For 8 crystals of space group Pm that contain nitrogen, we calculated the band gaps with rev-vdW-DF2 in CP2K, and the results are listed in the table. The structures used here had already been relaxed with another method, r2SCAN. One column is not a result of the calculations at all: the mean atomic mass is given by the formula.

\begin{tabular}{lrr}
\hline
crystal & mean atomic mass (u) & band gap (eV) \\
\hline
ZrZnAl2N4 & 33 & 2.50 \\
Si5GeN8 & 23 & 4.06 \\
HfZnAl2N4 & 44 & 2.50 \\
ZnAl2GeN4 & 31 & 1.62 \\
ZnAl2SnN4 & 37 & 1.00 \\
NbWCN & 76 & 0.00 \\
ZnAl2SiN4 & 25 & 2.60 \\
TaNbN2 & 75 & 0.00 \\
\hline
\end{tabular}

Here mean atomic mass and band gap tend to go in opposite directions: where the mean atomic mass is higher, the band gap is mostly smaller. The tendency does not hold everywhere. Take HfZnAl2N4 and ZnAl2GeN4: HfZnAl2N4 has the higher mean atomic mass, 44 u against 31 u, but its band gap of 2.50 eV is larger than the 1.62 eV of ZnAl2GeN4. The series ZnAl2SiN4 2.60 eV, ZnAl2GeN4 1.62 eV, ZnAl2SnN4 1.00 eV swaps one element for its heavier neighbour in the same group, and the band gap falls throughout.